Crystals that contain tellurium: mean nearest-neighbour distance and density

This table collects calculated mean nearest-neighbour distance and density for 13 crystals that contain tellurium, obtained with PET-OMat-S in UPET.

```
crystal                mean nearest-neighbour distance (Å)  density (g/cm³)
Lu8Te (P-62m)                                       3.2321              9.8
PbTe (P6_3/mmc)                                     3.1947              6.4
MnSn3Te4 (Pm-3m)                                    3.1400              6.2
SnTe (P6_3/mmc)                                     3.1362              4.9
Sn2TeS (R-3m)                                       3.0117              5.7
ScGeBiTe4 (Cccm)                                    2.9632              6.2
ScGe2Sb3Te4Se4 (C222)                               2.8599              5.6
Zr2TeSe (Amm2)                                      2.7914              7.3
GaTlTeSe (P4/mbm)                                   2.7288              6.6
Ag2HgGeTe3Se (Cm)                                   2.6296              6.2
Ge7Te3Se3S (Cm)                                     2.6296              5.4
RuTeSe (P2_13)                                      2.5757              8.4
TaTeO (Pmn2_1)                                      2.3091              9.9
```

Among these crystals, the mean nearest-neighbour distance is largest for Lu8Te (3.2321 Å) and smallest for TaTeO (2.3091 Å). In this table, the mean nearest-neighbour distance and the density show no clear relation.